Crystals of space group C2 compared by band gaps

Here we collect calculated band gaps for 8 crystals of space group C2. The calculations used RPBE and were run in Quantum ESPRESSO. All structures used here were first relaxed with PBE. Keep in mind that the mean atomic mass is taken from the formula and is not an outcome of the calculations.

<table>
<tr><th>crystal</th><th>band gap (eV)</th><th>mean atomic mass (u)</th></tr>
<tr><td>SiO2</td><td>5.73</td><td>20</td></tr>
<tr><td>NaLiTaNbO6</td><td>3.91</td><td>40</td></tr>
<tr><td>Li2TaNbO6</td><td>3.88</td><td>38</td></tr>
<tr><td>Ba2Zn3PbO6</td><td>2.56</td><td>64</td></tr>
<tr><td>YSc2Al2InN6</td><td>1.58</td><td>36</td></tr>
<tr><td>YScIn2N4</td><td>0.87</td><td>52</td></tr>
<tr><td>Zr3Hf5Si8</td><td>0.00</td><td>87</td></tr>
<tr><td>Sr5Zr3Si8</td><td>0.00</td><td>59</td></tr>
</table>

Crystals with a higher mean atomic mass mostly have a smaller band gap, though this is a tendency and not a strict rule. NaLiTaNbO6 and YSc2Al2InN6 go against this trend. NaLiTaNbO6 has the higher mean atomic mass of the two (40 u against 36 u), yet its band gap (3.91 eV) is larger than that of YSc2Al2InN6 (1.58 eV). The 4 crystals that contain oxygen have a mean band gap of 4.02 eV, compared with 0.61 eV for the others.